# Calculated maximum gap near the Fermi level, change in volume per atom and distance to the site's neighbours for nitrogen-doped crystals

For each of 9 nitrogen-doped crystals, the maximum gap near the Fermi level, change in volume per atom and distance to the site's neighbours were calculated with PBE, using CP2K, and are entered in the table.

```
crystal    crystal structure                                                              defect  max. gap near the Fermi level (eV)  change in volume (%)  mean distance to neighbours (Å)
W3MoO12                 Amm2                                           N-doped, cell of 32 atoms                                 0.4                  0.25                            1.715
SiSnC2                  P3m1                                           N-doped, cell of 32 atoms                                 0.5                  0.09                            2.125
Ag4SO                  P-43m                                           N-doped, cell of 24 atoms                                 0.6                 −0.84                            2.048
Al2AsP                  P3m1                                           N-doped, cell of 48 atoms                                 0.6                 −2.51                            2.072
AlGa2InP4              P-4m2                                           N-doped, cell of 32 atoms                                 0.7                 −3.58                            2.068
ZnCdSeS                 Pmm2                                           N-doped, cell of 32 atoms                                 0.7                 −2.95                            2.092
Si4SnC5                   Cm                                           N-doped, cell of 30 atoms                                 1.0                 −0.60                            1.907
Ca4P2O                  Fmmm  N-doped, +1.5% biaxial strain in the (110) plane, cell of 35 atoms                                 1.3                  0.58                            2.262
CsAlO2                 Fd-3m                                           N-doped, cell of 32 atoms                                 3.2                  0.99                            1.858
```

Range of distance to the site's neighbours: from 1.715 Å for N-doped W3MoO12 up to 2.262 Å for N-doped Ca4P2O. In this table the distance to the site's neighbours and the change in volume per atom show no clear relation.

Mean distance to the site's neighbours: 2.134 Å for the 3 crystals that contain phosphorus, 1.958 Å for the rest. Similar distance to the site's neighbours, different change in volume per atom: N-doped Ag4SO has 2.048 Å and −0.84 %, N-doped AlGa2InP4 has 2.068 Å and −3.58 %.